### Point defects in crystals that contain selenium: computed defect formation energy and outward shift of the neighbours

For 17 point defects in crystals that contain selenium, the defect formation energy and outward shift of the neighbours were obtained from PBEsol calculations carried out in VASP 6.6.1, and the results are compiled below.

```
crystal	crystal structure	defect	defect formation energy (eV)	mean outward shift of neighbours (Å)
MgPbSeC	R3m	Se-on-C antisite, cell of 28 atoms	-5.33	0.3
NaPt2Se3	P6_3mc	Na-on-Pt antisite (6-fold site), cell of 24 atoms	1.66	0.3
BaNiSe2	R-3m	Se vacancy, cell of 31 atoms	1.30	0.2
ZrSe2	Pca2_1	Zr vacancy, cell of 23 atoms	2.03	0.1
Sn3Se4S2	–	Sn-on-Se antisite (site 2 of 2), sheet, cell of 27 atoms	1.09	0.1
GaInSe2	P4/mmm	In vacancy, cell of 31 atoms	0.11	0.0
Pb2SeS	P4/mmm	Se-on-Pb antisite (next to 4 S and 2 Se), cell of 32 atoms	2.71	0.0
NiSe2	Pa-3	Ni vacancy, cell of 23 atoms	1.08	0.0
InSbSe3	–	Se vacancy (next to 4 In and 2 Sb), sheet, cell of 19 atoms	1.60	0.0
BiSb3Te2Se4	–	Bi-on-Se antisite (site 2 of 4), sheet, cell of 20 atoms	1.02	0.0
CdHgTeSe	Pmm2	Se vacancy, cell of 31 atoms	2.09	-0.1
Ta4GaSe8	F-43m	Se vacancy (4-fold site), cell of 25 atoms	2.90	-0.1
Cd6TeSe5	Cm	Se vacancy (site 3 of 5), cell of 23 atoms	2.57	-0.2
Cd4Se3S	P3m1	Cd vacancy (site 3 of 4), cell of 31 atoms	3.20	-0.2
Mg2SeS	Cm	Mg vacancy (site 6 of 6), cell of 35 atoms	5.01	-0.3
ZnCdSe2	R3m	Se vacancy (next to 3 Cd and 1 Zn), +2% biaxial strain in the (0001) plane, cell of 27 atoms	2.33	-0.4
CdSe	zinc blende	Se vacancy, cell of 31 atoms	2.86	-0.5
```

A broad inverse correlation between outward shift of the neighbours and defect formation energy is observed, with a larger outward shift of the neighbours mostly going together with a lower defect formation energy. One counterexample is found in the Na-on-Pt antisite in NaPt2Se3, whose outward shift of the neighbours is larger than that of the In vacancy in GaInSe2 (0.3 Å against 0.0 Å) while its defect formation energy is higher (1.66 eV against 0.11 eV). A further exception was found for the Se vacancy in Ta4GaSe8 and the Se vacancy in ZnCdSe2. The larger outward shift of the neighbours was obtained for the Se vacancy in Ta4GaSe8 (-0.1 Å against -0.4 Å), yet its defect formation energy (2.90 eV) is higher than that of the Se vacancy in ZnCdSe2 (2.33 eV). The highest defect formation energy is found for the Mg vacancy in Mg2SeS (5.01 eV), the lowest for the Se-on-C antisite in MgPbSeC (-5.33 eV). Only neutral defects are included, and the pure elements are taken as the reservoir for exchanged atoms.